Below are mean nearest-neighbour distance and formation energy of 12 crystals of space group Pmm2. All values were calculated in the unnamed plane-wave code with PBEsol.

```
crystal         mean nearest-neighbour distance (Å)  formation energy (eV/atom)
In3Ag3BiSb                                     2.91                      0.0763
Zr3Cd2Ag3                                      2.90                      0.0084
NiAu2Pd3Sn2                                    2.78                     −0.2825
Zn2Hg2Te3S                                     2.55                     −0.2917
MnFe2Ni8Pt                                     2.47                     −0.1117
RbYSeO                                         2.46                     −1.9699
TaNb3N4                                        2.19                     −1.1258
Ba2VAlO6                                       2.01                     −2.8452
ZrTiGe2O6                                      1.94                     −2.2648
HfTi2WO8                                       1.88                     −2.7664
HfSi3Ge2Sn2O16                                 1.84                     −2.2256
ReW3O12                                        1.83                     −2.0714
```

Of all entries, In3Ag3BiSb has the highest formation energy and Ba2VAlO6 the lowest formation energy, at 0.0763 eV/atom and −2.8452 eV/atom. Where the formation energy is higher, the mean nearest-neighbour distance is mostly larger as well.

The trend does not hold for ReW3O12 and Ba2VAlO6. ReW3O12 has the higher formation energy, −2.0714 eV/atom against −2.8452 eV/atom, but its mean nearest-neighbour distance is smaller, 1.83 Å against 2.01 Å. The 6 crystals that contain oxygen have a mean formation energy of −2.3572 eV/atom, the others one of −0.2878 eV/atom.